For 9 films that contain gallium, we calculated the minimum direct gap and electron affinity with vdW-DF-cx, using SIESTA 5.4.2. The results are collected in the table below. We did not relax the structures with the same method: that step was done with PBEsol.

| crystal | crystal structure | film | minimum direct gap (eV) | electron affinity (eV) |
|---|---|---|---|---|
| AlGa4P5(11-20) | R3m | 5.8 Å | 0.507 | 4.981 |
| GaInS3(10-10) | R32 | 7.4 Å | 1.457 | 4.747 |
| Ga2PN(11-20) | R3m | 5.3 Å | 0.697 | 4.385 |
| GaInSbAs(11-20) | P3m1 | 6.5 Å | 1.102 | 4.249 |
| GaAgTeSe(010) | Cc | 12.9 Å | 1.217 | 4.037 |
| GaN(10-10) | wurtzite | 8.3 Å | 1.737 | 3.966 |
| GaInSb2(11-20) | R3m | 4.5 Å | 1.429 | 3.619 |
| Al2Ga3SbAs4(11-20) | R3m | 4.1 Å | 1.813 | 3.531 |
| CsGaSe3(010) | P2_1/c | 19.2 Å | 1.944 | 2.217 |

In most cases, the crystal with the larger minimum direct gap has the smaller electron affinity. Compare GaInS3(10-10) and GaInSbAs(11-20): GaInS3(10-10) has a larger minimum direct gap, 1.457 eV against 1.102 eV, and still its electron affinity of 4.747 eV is larger than the 4.249 eV of GaInSbAs(11-20). Of all entries, CsGaSe3(010) has the largest minimum direct gap (1.944 eV), while AlGa4P5(11-20) has the smallest (0.507 eV).